**Calculated density, Young's modulus, lattice parameter c and formation energy for crystals of space group R3m that contain chlorine**

We used VASP with PBE+D3(BJ) to calculate the density, Young's modulus, lattice parameter c and formation energy of 6 crystals of space group R3m that contain chlorine, and the table summarizes what came out.

| crystal | density (g/cm³) | Young's modulus (GPa) | c (Å) | formation energy (eV/atom) |
|---|---|---|---|---|
| Hf2BrN2Cl | 7.9 | 67 | 28.380 | −1.931 |
| Zr2BrN2Cl | 5.0 | 64 | 28.360 | −1.893 |
| Zn2NCl | 4.5 | 45 | 19.346 | −0.311 |
| NbSbN2Cl2 | 5.0 | 45 | 28.588 | −0.646 |
| NiICl | 5.1 | 38 | 18.016 | −0.519 |
| Mg2PCl | 2.0 | 31 | 18.995 | −0.852 |

On the whole, crystals with a larger lattice parameter c also tend to have a higher Young's modulus, although the trend is not without exceptions. A counterexample is NbSbN2Cl2, whose lattice parameter c (28.588 Å) is larger than that of Zr2BrN2Cl (28.360 Å) but whose Young's modulus (45 GPa) is lower than the value for Zr2BrN2Cl (64 GPa).